r2SCAN calculations in VASP give the maximum atomic spin moments of the 18 crystals of 5 elements listed here. The structures were relaxed beforehand with PBEsol. Unlike the other columns, the mean atomic mass comes from the formula alone.

```
crystal               max. spin moment of an atom (μB)  mean atomic mass (u)
EuHfAgWO6 (F-43m)                                6.515                 71.82
BaSrMnWO6 (F-43m)                                4.449                 55.97
TaFeSnPbO6 (F-43m)                               4.145                 65.87
TiFeRuBiO6 (R3)                                  3.863                 50.98
Fe3Co3Ni3PdPt2 (Pm)                              3.047                 84.75
Y2Fe2Ni6CuPt (P-6m2)                             3.019                 75.02
Hf4TiCrC2N4 (Amm2)                               2.942                 74.49
BaSrFeBiO6 (F-43m)                               2.878                 58.58
BaSrFe4P3Br3 (Amm2)                              2.856                 65.08
Sr2MnAlO5F (Pmmm)                                2.732                 35.62
ZnCoCu4Pb2Se8 (Amm2)                             1.959                 89.04
BaSrVSbO6 (F-43m)                                1.856                 49.36
Al6Co2NiPtRh2 (Imm2)                             1.184                 61.61
Al6Co2NiCuPt2 (Pmm2)                             1.030                 66.01
Sc2TaNbFe2Ru2 (P4mm)                             1.021                 84.70
Al6Co2NiCuAg2 (Pmm2)                             0.981                 51.48
Cr3Ag2TeSe5S (P31m)                              0.871                 77.19
ZrHfTiNbO8 (Pm)                                  0.520                 44.87
```

The largest maximum atomic spin moment in the table belongs to EuHfAgWO6, 6.515 μB, the smallest to ZrHfTiNbO8, 0.520 μB. In this table, maximum atomic spin moment and mean atomic mass show no clear relation. The 8 crystals that contain oxygen have a mean maximum atomic spin moment of 3.370 μB, the others one of 1.891 μB.